Calculated band gaps for crystals that contain lead

We calculate the band gaps of 10 crystals that contain lead with BLYP, running Quantum ESPRESSO, and collect the results in this table. A prior relaxation with PBEsol provides the crystal structures for these calculations. The mean atomic mass column needs only the formula of each crystal, not a calculation.

```
crystal,mean atomic mass (u),band gap (eV)
SrTi2PbO6 (I-42m),48.7,1.985
HfAl2PbO6 (I-42m),53.6,2.661
V2Pb3O8 (C2),65.5,2.803
KLaHfPbO6 (F-43m),66.0,2.787
HfTi2Pb3O9 (Pmm2),69.3,2.173
Ba2HfPbO6 (P4/mmm),75.6,0.462
GePb2C (P3m1),124.8,0.000
Pb3SeS2 (P-3m1),127.4,0.403
Pb4TeSeS2 (P3m1),137.4,0.917
Pb3C (P-4m2),158.4,0.000
```

A larger band gap generally goes with a lower mean atomic mass in this table. The tendency does not hold for KLaHfPbO6 and SrTi2PbO6. Although KLaHfPbO6 has a larger band gap (2.787 eV, against 1.985 eV for SrTi2PbO6), its mean atomic mass of 66.0 u is higher than the 48.7 u of SrTi2PbO6.

Pb4TeSeS2 and GePb2C give another counterexample. Compared with GePb2C, Pb4TeSeS2 shows a larger band gap (0.917 eV versus 0.000 eV) together with a higher mean atomic mass (137.4 u versus 124.8 u). The 6 crystals that contain oxygen have a mean band gap of 2.145 eV. The others average 0.330 eV.